Table of change in volume per atom, substitution energy, distance to the site's neighbours and maximum gap near the Fermi level for carbon-doped crystals

We calculated the change in volume per atom, substitution energy, distance to the site's neighbours and maximum gap near the Fermi level of 10 carbon-doped crystals with PBEsol in the unnamed code. The results are collected in the table.

| crystal | crystal structure | defect | change in volume (%) | substitution energy (eV) | mean distance to neighbours (Å) | max. gap near the Fermi level (eV) |
|---|---|---|---|---|---|---|
| ZnTe | zinc blende | C-doped, cell of 32 atoms | -1.69 | 5.360 | 2.4132 | 1.18 |
| BaLiP | P-62m | C-doped, cell of 27 atoms | -1.77 | 5.217 | 3.0370 | 0.89 |
| ScAlN2 | P3m1 | C-doped, cell of 36 atoms | 0.82 | 5.099 | 2.0459 | 2.52 |
| Sc4InN5 | C2/m | C-doped, cell of 30 atoms | 0.74 | 4.067 | 2.2717 | 0.42 |
| Sc2InN3 | P-3m1 | C-doped, cell of 24 atoms | 0.95 | 3.934 | 2.2784 | 0.68 |
| Ga5As3P2 | R3m | C-doped, cell of 40 atoms | -2.43 | 2.839 | 2.0508 | 0.72 |
| AlGa5P6 | C222 | C-doped, cell of 24 atoms | -4.05 | 2.804 | 2.0194 | 1.28 |
| HfGe2N4 | Cc | C-doped, cell of 28 atoms | 0.97 | 2.523 | 1.9549 | 1.01 |
| GaAlP2 | Pmc2_1 | C-doped, cell of 32 atoms | -3.26 | 2.501 | 1.9974 | 1.32 |
| Al3BAs4 | P3m1 | C-doped, cell of 32 atoms | -4.77 | 1.071 | 1.9794 | 0.29 |

In general, the distance to the site's neighbours is larger where the substitution energy is higher. The tendency fails for C-doped ScAlN2 and C-doped Sc2InN3. Although C-doped ScAlN2 has the higher substitution energy, 5.099 eV against 3.934 eV, its distance to the site's neighbours of 2.0459 Å is smaller than the 2.2784 Å of C-doped Sc2InN3. The substitution energy ranges from 1.071 eV for C-doped Al3BAs4 to 5.360 eV for C-doped ZnTe.